Crystals that contain boron and their elastic constant C11, formation energy and Poisson's ratio

Below are 7 crystals that contain boron. For each, the elastic constant C11, formation energy and Poisson's ratio are given. The values come from PET-OMAD-S calculations in UPET.

```
crystal,structure,C11 (GPa),formation energy (eV/atom),Poisson's ratio
InBPN,P3m1,229.31,-0.20,0.29
CuBS2,I-42d,183.68,-0.43,0.28
ScB2C2,P4/mbm,558.92,-0.42,0.24
CuBTe2,I-42d,119.48,0.16,0.28
Ta4BC,I422,481.97,-0.38,0.26
Hf3TiB8,P6/mmm,557.27,-1.05,0.14
SrTiB4C4,P4/m,503.57,-0.14,0.25
```

The highest elastic constant C11 belongs to ScB2C2, at 558.92 GPa. The lowest elastic constant C11 belongs to CuBTe2, at 119.48 GPa. In most cases a higher Poisson's ratio goes with a lower elastic constant C11. This is a tendency, not a law. An exception: InBPN has a higher Poisson's ratio than CuBTe2 (0.29 against 0.28). Its elastic constant C11 is higher all the same (229.31 GPa against 119.48 GPa). For the 3 crystals that contain carbon, the elastic constant C11 averages 514.82 GPa. The remaining crystals average 272.44 GPa.